Density and volume per atom computed for crystals of space group Cmmm that contain silicon

This table lists the density and volume per atom of 7 crystals of space group Cmmm that contain silicon, calculated with PBEsol in the unnamed code. Unlike the other columns, the mean atomic mass is obtained from the formula alone.

```
crystal       density (g/cm³)  volume per atom (Å³)  mean atomic mass (u)
W2Si3Ge                10.567                  13.7                    87
Pd2Ru3Si3Ge2            9.254                  13.4                    75
VWSi4                   7.400                  13.0                    58
Co3NiSi8                5.070                  12.6                    38
TiSiC                   4.223                  11.5                    29
Li2CdCo6Si3             6.973                  11.2                    47
Hf2SiGeO8               7.677                  10.6                    49
```

The volume per atom ranges from 10.6 Å³ for Hf2SiGeO8 to 13.7 Å³ for W2Si3Ge. Across the table, the mean atomic mass mostly rises with the volume per atom, though not in every case. Co3NiSi8 and Hf2SiGeO8 run against the tendency: with a volume per atom of 12.6 Å³ against 10.6 Å³, Co3NiSi8 has the larger volume per atom, whereas its mean atomic mass, 38 u against 49 u, is lower.